The table below gives the net spin moment per atom and band gap of 10 crystals that contain fluorine, calculated with HSE06 in VASP 6.6.1. The structures used here had already been relaxed with another method, PBE. Unlike the other columns, the mean atomic mass needs no calculation, since the formula alone fixes it.

```
crystal,structure,net moment per atom (μB),band gap (eV),mean atomic mass (u)
KNiF3,cubic perovskite,0.0,6.235,31.0
LiMnF3,R-3,1.0,5.173,23.8
MgMnF4,Cmmm,0.8,5.151,25.9
K2NaFeF6,Fm-3m,0.5,5.145,27.1
MgMn3F8,Immm,0.4,4.926,28.4
LiMnF3,Pccn,1.0,4.900,23.8
RbMnF3,cubic perovskite,1.0,4.217,39.5
K2OsBrF5,I4mm,0.2,0.000,49.3
Cs2TlNiF6,Fm-3m,0.1,0.000,64.3
VBiN2F2,Cmmm,0.3,0.000,54.3
```

As a rule, the crystals with a larger net spin moment per atom have a lower mean atomic mass, though the rule is not strict. A counterexample is RbMnF3, which has a larger net spin moment per atom than K2NaFeF6 (1.0 μB against 0.5 μB) and still a mean atomic mass that is higher (39.5 u against 27.1 u).